Calculated mean nearest-neighbour distance and density of states near the Fermi level of crystals that contain aluminium

SIESTA 5.4.2 calculations with PBE supplied the mean nearest-neighbour distance and density of states near the Fermi level of the 19 crystals that contain aluminium tabulated below.

| crystal | structure | mean nearest-neighbour distance (Å) | DOS within 0.2 eV of the Fermi level (states/eV per atom) |
|---|---|---|---|
| Al3Co2Ni | P-3m1 | 2.482 | 0.45 |
| Al2NiCu | P3m1 | 2.504 | 0.45 |
| Al2Cu4Pt | R3m | 2.575 | 0.33 |
| AlCuPtRu2 | I4mm | 2.579 | 1.09 |
| Ti3Al2W3 | R32 | 2.585 | 1.15 |
| AlCu2Ag | F-43m | 2.631 | 0.27 |
| AlCuAg | P3m1 | 2.651 | 0.30 |
| Al3Mo2 | I4/mmm | 2.661 | 0.56 |
| AlAg | P2_13 | 2.691 | 0.24 |
| Al5RuW2 | P4/mmm | 2.710 | 0.57 |
| Li2AlAg | F-43m | 2.745 | 0.33 |
| Al2Si | CdI2 type | 2.752 | 0.40 |
| La3AlN | Pm-3m | 2.775 | 0.52 |
| SrAl4 | I4/mmm | 2.806 | 0.25 |
| TaAl | Cmmm | 2.829 | 0.36 |
| La3AlC | Pm-3m | 2.833 | 0.79 |
| AlGa | R-3m | 2.883 | 0.41 |
| YAl3Te4 | I422 | 2.894 | 0.55 |
| LaAl2 | cubic Laves | 3.049 | 0.64 |

Between Al3Co2Ni, at 2.482 Å, and LaAl2, at 3.049 Å, lie all other mean nearest-neighbour distances of the table. In this set, the mean nearest-neighbour distance does not follow the density of states near the Fermi level in any recognizable way.